We calculate maximum atomic spin moment and band gap on the k-point mesh for 11 crystals that contain silver with r2SCAN, running VASP 6.6.1, and list the results below. Before these calculations, another method, PBE+U, relaxes the crystal structures. Zero stands for any gap under 0.1 eV. Mean atomic mass needs no calculation. The formula fixes it.

```
crystal      structure  max. spin moment of an atom (μB)  mean atomic mass (u)  gap on the k-point mesh (eV)
LiFeAg2F6       P2_1/c                              4.28                 39.25                          1.83
FeAgS2O8          C2/m                              4.19                 29.65                          0.84
Cs2FeAg3O4        Ibam                              3.91                 70.93                          0.56
Mn3AgF10          Fddd                              3.85                 33.05                          0.43
CrAg5Si2O8          C2                              2.90                 48.47                          0.41
Cr5AgO8           Pmna                              3.03                 35.42                          0.27
VMn3Ag4O8         P2/m                              3.85                 48.45                          0.00
Ba2V2AgO6       I4/mmm                              1.96                 52.76                          0.00
Na3Mn2Ag2O6      P-31m                              3.48                 37.74                          0.00
FeAg6O4         P6_3mc                              3.85                 69.73                          0.00
NiAgGe2O6         C2/c                              1.70                 40.78                          0.00
```

For the 4 entries that contain iron, the mean band gap on the k-point mesh comes to 0.81 eV. The other entries give 0.16 eV. The table shows the maximum atomic spin moment mostly following the band gap on the k-point mesh: larger band gap on the k-point mesh, larger maximum atomic spin moment.

CrAg5Si2O8 and VMn3Ag4O8 do not fit the tendency. With the larger band gap on the k-point mesh (0.41 eV against 0.00 eV), CrAg5Si2O8 still has the smaller maximum atomic spin moment (2.90 μB against 3.85 μB). Likewise, the comparison of Cr5AgO8 with FeAg6O4 runs against the tendency. Cr5AgO8 has the larger band gap on the k-point mesh, 0.27 eV compared with 0.00 eV, but its maximum atomic spin moment of 3.03 μB is smaller than the 3.85 μB we compute for FeAg6O4.